# The distance to the site's neighbours and change in volume per atom of point defects in crystals that contain tantalum

The table below lists the distance to the site's neighbours and change in volume per atom of 10 point defects in crystals that contain tantalum, all calculated with HSE06 in the unnamed plane-wave code.

```
crystal  crystal structure                      defect  mean distance to neighbours (Å)  change in volume (%)
TaAlCo2            Heusler  Sn-doped, cell of 32 atoms                            2.630                  1.48
Ta2O5                 Cmmm  Cr-doped, cell of 28 atoms                            1.873                 -1.59
TaCr2          cubic Laves  Mo-doped, cell of 24 atoms                            2.512                  1.60
Ta2Si               I4/mcm  Cu-doped, cell of 24 atoms                            2.600                  0.00
TaV2           cubic Laves                      25% Sc                            3.053                  3.73
Ta2NiO6           P4_2/mnm                      25% Cr                            2.033                 -0.33
Ta4AlC3           P6_3/mmc                    4.17% Ti                            2.194                 -0.48
Ta3S5                   P1                       5% Cl                            2.528                  0.19
TaCo3           Cu3Au type                     12.5% W                            2.504                 -0.55
Ta                     bcc                     1.85% Y                            3.046                  1.12
```

A larger distance to the site's neighbours mostly goes together with a larger change in volume per atom in this table, although some crystals depart from this. One departure from the rule is found in Cu-doped Ta2Si, whose distance to the site's neighbours of 2.600 Å is larger than the 2.512 Å of Mo-doped TaCr2, while its change in volume per atom of 0.00 % is smaller than the 1.60 % of Mo-doped TaCr2. The distance to the site's neighbours of TaV2 with 25% Sc (3.053 Å) is close to that of Ta with 1.85% Y (3.046 Å). Their change in volume per atom, however, differs clearly, 3.73 % against 1.12 %. The largest change in volume per atom in the table belongs to TaV2 with 25% Sc (3.73 %), the smallest to Cr-doped Ta2O5 (-1.59 %).